**The Debye temperature, elastic constant C44, Poisson's ratio and longitudinal speed of sound of crystals that contain oxygen**

This table gives the Debye temperature, elastic constant C44, Poisson's ratio and longitudinal speed of sound for 12 crystals that contain oxygen. The values come from calculations with PBEsol, done in VASP 6.6.1.

```
crystal                    elastic Debye temperature (K)  C44 (GPa)  Poisson's ratio  longitudinal speed of sound (km/s)
KClO3 (R3m)                                          270       12.7            0.232                                3.50
Ba2CuIO2 (R-3m)                                      189       13.8            0.349                                3.52
Ba2LaTaO6 (Fm-3m)                                    347       28.4            0.340                                5.34
GaCuO2 (R-3m)                                        471       29.8            0.336                                6.30
BaSnO3 (R-3)                                         323       35.0            0.335                                4.89
Hf2SiSnO8 (I-4m2)                                    448       54.5            0.354                                6.41
RuPbO3 (cubic perovskite)                            385       60.9            0.341                                5.38
NaLiTa2O6 (Fm-3m)                                    593       74.3            0.272                                7.36
Y2ScAlO6 (P-6m2)                                     586       99.7            0.305                                7.72
ScAlO3 (R3m)                                         766      124.6            0.296                                9.34
SrGe2PbO6 (Fm-3m)                                    568      145.3            0.231                                6.51
BaGeO3 (cubic perovskite)                            582      150.3            0.207                                6.66
```

Crystals with a higher longitudinal speed of sound mostly have a higher elastic constant C44 as well. There are exceptions. NaLiTa2O6 and SrGe2PbO6 go against this tendency. The longitudinal speed of sound of NaLiTa2O6 is higher, 7.36 km/s against 6.51 km/s. Yet its elastic constant C44 is lower, 74.3 GPa against 145.3 GPa. Hf2SiSnO8 and SrGe2PbO6 are close in longitudinal speed of sound (6.41 km/s, 6.51 km/s). They differ clearly in elastic constant C44 (54.5 GPa, 145.3 GPa).